### Screening of crystals with the zinc-blende structure by density and lattice parameter a

For this screening we calculated the density and lattice parameter a of 10 crystals with the zinc-blende structure using PBEsol+D4 as implemented in the unnamed plane-wave code, and the results are collected in the table. The mean atomic mass in the table is not a calculated result but follows directly from each formula.

```
crystal  density (g/cm³)  mean atomic mass (u)   a (Å)
AgI                  6.0                   117  6.3922
CdSe                 5.8                    96  6.0427
CuI                  6.2                    95  5.8914
ZnSe                 5.5                    72  5.5972
GaP                  4.2                    50  5.4002
MnS                  5.0                    43  4.8827
BAs                  5.4                    43  4.7385
BP                   3.1                    21  4.4947
CoO                  6.1                    37  4.3454
BN                   3.5                    12  3.5957
```

The lattice parameter a and the mean atomic mass follow each other fairly well. A larger lattice parameter a usually means a higher mean atomic mass. An exception to this trend shows up with BP and CoO. Although BP has the larger lattice parameter a of the two (4.4947 Å against 4.3454 Å), its mean atomic mass is lower, at 21 u against 37 u. A clean group trend shows up in BN 3.5957 Å, BP 4.4947 Å, BAs 4.7385 Å. As one element moves down its group, the lattice parameter a goes up each time.